For 11 crystals of four elements, the table gives the shear modulus, bulk modulus and density calculated with MACE-MPA-0 in MACE 0.3.16.

| crystal | shear modulus (GPa) | bulk modulus (GPa) | density (g/cm³) |
|---|---|---|---|
| Ge3SnPb3C (Amm2) | 17.1 | 50.11 | 7.29 |
| CrCoCuPb (F-43m) | 19.4 | 106.96 | 10.38 |
| TiNi2PdGe4 (Pm) | 32.5 | 112.82 | 7.62 |
| AlGaInP3 (Pc) | 38.5 | 81.49 | 3.71 |
| AlGaPN (Cm) | 46.8 | 104.61 | 3.83 |
| La2YScO6 (Amm2) | 49.1 | 124.28 | 5.49 |
| CoPt3SiGe3 (Pm) | 58.1 | 159.73 | 11.93 |
| CoNi6PtSi4 (Pm) | 63.0 | 185.77 | 8.71 |
| Al3CoNiCu (P3m1) | 64.6 | 164.02 | 5.97 |
| Zr2Al12WMo (Pmmm) | 85.8 | 135.50 | 5.15 |
| CoNiRu2Si4 (Pm) | 93.8 | 181.88 | 6.96 |

The highest bulk modulus in the table belongs to CoNi6PtSi4 (185.77 GPa), the lowest to Ge3SnPb3C (50.11 GPa). Crystals with a higher shear modulus mostly have a higher bulk modulus as well. AlGaInP3 and CrCoCuPb go against this tendency. The shear modulus of AlGaInP3 is higher (38.5 GPa against 19.4 GPa), but its bulk modulus is lower (81.49 GPa against 106.96 GPa). AlGaPN and TiNi2PdGe4 also run against the trend. With 46.8 GPa against 32.5 GPa, AlGaPN has the higher shear modulus, but its bulk modulus of 104.61 GPa is lower than the 112.82 GPa found for TiNi2PdGe4. Of the crystals in the table, 3 contain silicon. Their mean bulk modulus is 175.79 GPa, while the remaining ones average 109.97 GPa.